For 9 crystals that contain aluminium, the minimum optical phonon frequency, maximum atomic spin moment, maximum zone-centre phonon frequency without LO shift and density given in the table were obtained from PBEsol calculations performed with VASP.

```json
[
  {"crystal": "MnAlNiAu (Pmmm)", "min. optical phonon at Γ (cm⁻¹)": 64, "max. spin moment of an atom (μB)": 3.06, "max. phonon at Γ, no LO shift (cm⁻¹)": 324.50, "density (g/cm³)": 10.501},
  {"crystal": "Mn2AlAu (Pmmm)", "min. optical phonon at Γ (cm⁻¹)": 128, "max. spin moment of an atom (μB)": 2.92, "max. phonon at Γ, no LO shift (cm⁻¹)": 304.44, "density (g/cm³)": 9.855},
  {"crystal": "AlFe3 (Cu3Au type)", "min. optical phonon at Γ (cm⁻¹)": 228, "max. spin moment of an atom (μB)": 2.26, "max. phonon at Γ, no LO shift (cm⁻¹)": 370.62, "density (g/cm³)": 6.930},
  {"crystal": "TaMn2Al (Heusler)", "min. optical phonon at Γ (cm⁻¹)": 223, "max. spin moment of an atom (μB)": 1.14, "max. phonon at Γ, no LO shift (cm⁻¹)": 348.04, "density (g/cm³)": 10.133},
  {"crystal": "AlCoNiIr (Pmmm)", "min. optical phonon at Γ (cm⁻¹)": 144, "max. spin moment of an atom (μB)": 1.05, "max. phonon at Γ, no LO shift (cm⁻¹)": 343.28, "density (g/cm³)": 11.664},
  {"crystal": "AlCoNiRu (F-43m)", "min. optical phonon at Γ (cm⁻¹)": 208, "max. spin moment of an atom (μB)": 0.97, "max. phonon at Γ, no LO shift (cm⁻¹)": 347.51, "density (g/cm³)": 8.608},
  {"crystal": "YTiAl2O6 (I-42m)", "min. optical phonon at Γ (cm⁻¹)": -240, "max. spin moment of an atom (μB)": 0.85, "max. phonon at Γ, no LO shift (cm⁻¹)": 806.76, "density (g/cm³)": 5.008},
  {"crystal": "Al3Mo (Cu3Au type)", "min. optical phonon at Γ (cm⁻¹)": 206, "max. spin moment of an atom (μB)": 0.67, "max. phonon at Γ, no LO shift (cm⁻¹)": 352.36, "density (g/cm³)": 4.921},
  {"crystal": "TiAlNiCu (P4mm)", "min. optical phonon at Γ (cm⁻¹)": 149, "max. spin moment of an atom (μB)": 0.22, "max. phonon at Γ, no LO shift (cm⁻¹)": 306.48, "density (g/cm³)": 6.348}
]
```

A larger maximum atomic spin moment is mostly found in crystals whose density is also higher. For AlCoNiIr and Mn2AlAu the tendency does not hold. With 11.664 g/cm³, the density of AlCoNiIr is higher than the 9.855 g/cm³ of Mn2AlAu, yet its maximum atomic spin moment, 1.05 μB, is smaller than 2.92 μB. Of all entries, MnAlNiAu shows the largest maximum atomic spin moment, 3.06 μB, and TiAlNiCu the smallest, 0.22 μB. The 3 crystals that contain manganese have a mean maximum atomic spin moment of 2.37 μB, while the remaining ones average 1.00 μB. Following common practice, imaginary phonon frequencies appear in the table with a negative sign. A structure with such a mode is not stable in the form in which it was computed.